Values of effective hole mass and band gap were computed with PBE in CP2K for 13 crystals that contain scandium. They are listed below. The calculations used crystal structures relaxed with PBEsol.

```
crystal        structure  hole mass (mₑ)  band gap (eV)
YScGaN3             Cmmm           0.365            0.5
YScAlN3               Cm           0.415            0.5
YSc2AlN4              Pm           0.534            1.6
Sc3Ga2N5            R-3m           0.638            0.9
Y3ScGa4In4N12       P3m1           0.690            1.3
La2ScAlO6         P4/mmm           0.762            2.8
YScO3               P3m1           0.889            3.7
ScBN2               P3m1           0.995            2.0
LuScAl2O6          I-42m           1.128            3.1
ScAl2BiO6             R3           1.497            2.8
Sc3TaO7           C222_1           1.945            3.5
LuScTa2O8             P2           2.213            4.1
ScAlCu2O4           P312           4.029            2.2
```

Crystals with a larger band gap mostly also have a larger effective hole mass. This does not hold for YScO3 and ScAlCu2O4: YScO3 has the larger band gap of the two, 3.7 eV compared with 2.2 eV, while its effective hole mass of 0.889 mₑ is smaller than the 4.029 mₑ of ScAlCu2O4. The 7 crystals that contain oxygen have a mean effective hole mass of 1.780 mₑ. For the others, the mean is 0.606 mₑ.

With PBE, calculated band gaps tend to be smaller than the measured values. The calculations say nothing about whether all of these crystals can be made, and some of them exist only on paper.